Computed minimum optical phonon frequency and lattice parameter a of crystals of space group Fddd

Below are 7 crystals of space group Fddd with their minimum optical phonon frequency and lattice parameter a. Each value was calculated in UPET with PET-MAD-S 1.6.

<table>
<tr><th>crystal</th><th>min. optical phonon at Γ (cm⁻¹)</th><th>a (Å)</th></tr>
<tr><td>VSi2</td><td>197</td><td>4.5164</td></tr>
<tr><td>TiSi2</td><td>201</td><td>4.7628</td></tr>
<tr><td>TaSi2</td><td>114</td><td>4.7647</td></tr>
<tr><td>HfSi2</td><td>128</td><td>5.0361</td></tr>
<tr><td>ZrSi2</td><td>156</td><td>5.1147</td></tr>
<tr><td>K2AgSbS4</td><td>-28</td><td>6.4137</td></tr>
<tr><td>Rb2Pd3Te4</td><td>16</td><td>6.7842</td></tr>
</table>

As a rule of thumb, a larger lattice parameter a comes with a lower minimum optical phonon frequency in this table. Some crystals do not follow it. ZrSi2 is an exception. Its lattice parameter a is larger than that of TaSi2 (5.1147 Å against 4.7647 Å). Yet its minimum optical phonon frequency is higher: 156 cm⁻¹ against 114 cm⁻¹. The minimum optical phonon frequency decreases step by step down the group: TiSi2 201 cm⁻¹, ZrSi2 156 cm⁻¹, HfSi2 128 cm⁻¹. TiSi2 has the highest minimum optical phonon frequency in the table, 201 cm⁻¹. K2AgSbS4 has the lowest minimum optical phonon frequency, -28 cm⁻¹. Negative entries in the phonon table mark imaginary frequencies. A structure with an imaginary frequency is not stable in the form given here.